Crystals that contain copper: Drude plasma energy and elastic constant C33

Listed here are 8 crystals that contain copper, each with its Drude plasma energy and elastic constant C33 as calculated in Quantum ESPRESSO 7.5 at the PBEsol level.

```
crystal,structure,Drude plasma energy (eV),C33 (GPa)
NiCu,R-3m,5.52,367.2
AlNiCu,P3m1,5.91,307.7
Al3NiCu2,P-3m1,6.62,302.6
AlCu,NiAs type,6.25,258.5
Al2CoCu,P4/mmm,5.40,221.5
TiCu,P4/nmm,4.43,214.2
Ti2GaCu,P4/mmm,4.16,191.0
YCu,CsCl type,5.25,134.4
```

On the whole, the elastic constant C33 follows the Drude plasma energy: where the Drude plasma energy is higher, the elastic constant C33 tends to be higher too. The tendency does not hold for Al3NiCu2 and NiCu. Although the Drude plasma energy of Al3NiCu2 is higher (6.62 eV against 5.52 eV), its elastic constant C33 is lower than that of NiCu (302.6 GPa against 367.2 GPa). Splitting the table helps here: the 4 crystals that contain aluminium reach a mean Drude plasma energy of 6.04 eV, and the remaining ones 4.84 eV.